**Results for crystals that contain aluminium: effective electron mass, electronic permittivity and birefringence**

The table lists the effective electron mass, electronic permittivity and birefringence of 7 crystals that contain aluminium, calculated with LDA in VASP 6.6.1. All crystal structures had been relaxed with r2SCAN before these calculations.

\begin{tabular}{lrrr}
\hline
crystal & electron mass (mₑ) & electronic relative permittivity & birefringence, extraordinary less ordinary index \\
\hline
Ba2TaAlO6 (Fm-3m) & 0.85 & 4.693 & 0.00 \\
Ca2TaAlO6 (Fm-3m) & 0.72 & 4.439 & 0.00 \\
CaAlAsO (P6\_3mc) & 0.31 & 6.723 & -0.48 \\
Mg2TaAlO6 (Fm-3m) & 0.31 & 4.466 & 0.00 \\
CaMgAlAgS4 (I-4) & 0.25 & 4.924 & -0.10 \\
Mg2AlAgS4 (I-42m) & 0.23 & 4.994 & -0.07 \\
AlIn3O6 (R3) & 0.21 & 4.548 & -0.06 \\
\hline
\end{tabular}

- In most cases, a higher birefringence was accompanied by a lower electronic permittivity.
- Compared with AlIn3O6, Ba2TaAlO6 had a higher birefringence (0.00 against -0.06) but a higher electronic permittivity (4.693 against 4.548), contrary to the trend.
- The electronic permittivity was highest for CaAlAsO (6.723) and lowest for Ca2TaAlO6 (4.439).
- The mean electronic permittivity was 4.533 among the 3 crystals that contain tantalum and 5.297 among those that did not.